Drude plasma energy, lattice parameter a and product of resistivity and mean free path in crystals of space group Pmmm that contain molybdenum

This table holds Drude plasma energy, lattice parameter a and product of resistivity and mean free path of 6 crystals of space group Pmmm that contain molybdenum. Each value is an r2SCAN result from the unnamed code.

| crystal | Drude plasma energy (eV) | a (Å) | resistivity × mean free path (×10⁻¹⁶ Ω m²) |
|---|---|---|---|
| CoNiMo2 | 5.79 | 2.62 | 8.573 |
| TiCu2Mo | 5.67 | 2.72 | 6.724 |
| AlIrWMo | 4.73 | 3.12 | 12.256 |
| PtIrWMo | 6.21 | 3.85 | 9.562 |
| IrRuWMo | 7.77 | 3.86 | 5.962 |
| RhIrWMo | 7.12 | 3.88 | 8.112 |

Mostly, the lattice parameter a is larger in crystals whose Drude plasma energy is higher. Against the trend, CoNiMo2 has a higher Drude plasma energy than AlIrWMo, 5.79 eV against 4.73 eV, and a lattice parameter a that is smaller, 2.62 Å against 3.12 Å.

These results say nothing about whether each crystal can be made. A few exist only on paper.